## Values of shear modulus, transverse speed of sound and lattice parameter a for crystals of space group P1 that contain oxygen

Below are 14 crystals of space group P1 that contain oxygen with their shear modulus, transverse speed of sound and lattice parameter a. All values were calculated with SevenNet-0 using SevenNet.

```
crystal,shear modulus (GPa),transverse speed of sound (km/s),a (Å)
KNaGa2O4,49,3.24,6.1617
ZrSi2GeN4O2,43,3.42,5.1944
La3Y3TaNbO14,65,3.24,6.5887
Al3In5O12,67,3.24,5.2401
BaSr3In4O10,41,2.68,5.9598
SiGe2SnO8,17,2.32,5.2622
Li2Al2SiGe3O12,55,3.75,5.4355
Ba3SrIn4O10,39,2.55,6.0284
ZrHf2Si3O12,25,2.45,5.6878
Ge3Se5O,12,1.65,6.0672
Na8TiSiO8,27,3.23,5.7124
Si3GeN4O2,78,4.94,4.9652
NaLi7HfO6,42,3.26,5.5293
Hf3WO8,66,2.57,5.1424
```

Among these, Si3GeN4O2 has the highest shear modulus (78 GPa) and Ge3Se5O has the lowest shear modulus (12 GPa). In most cases, the crystals with a higher transverse speed of sound also show a higher shear modulus. NaLi7HfO6 doesn't follow this tendency: its transverse speed of sound is higher than that of Hf3WO8 (3.26 km/s against 2.57 km/s), yet its shear modulus is lower (42 GPa against 66 GPa). A further case is ZrSi2GeN4O2 compared with La3Y3TaNbO14. With 3.42 km/s against 3.24 km/s, the transverse speed of sound of ZrSi2GeN4O2 is higher, yet its shear modulus is lower: 43 GPa for ZrSi2GeN4O2 and 65 GPa for La3Y3TaNbO14. With a transverse speed of sound of 3.24 km/s for Al3In5O12 and 3.23 km/s for Na8TiSiO8, the two are almost level, yet their values of shear modulus differ clearly, at 67 GPa and 27 GPa.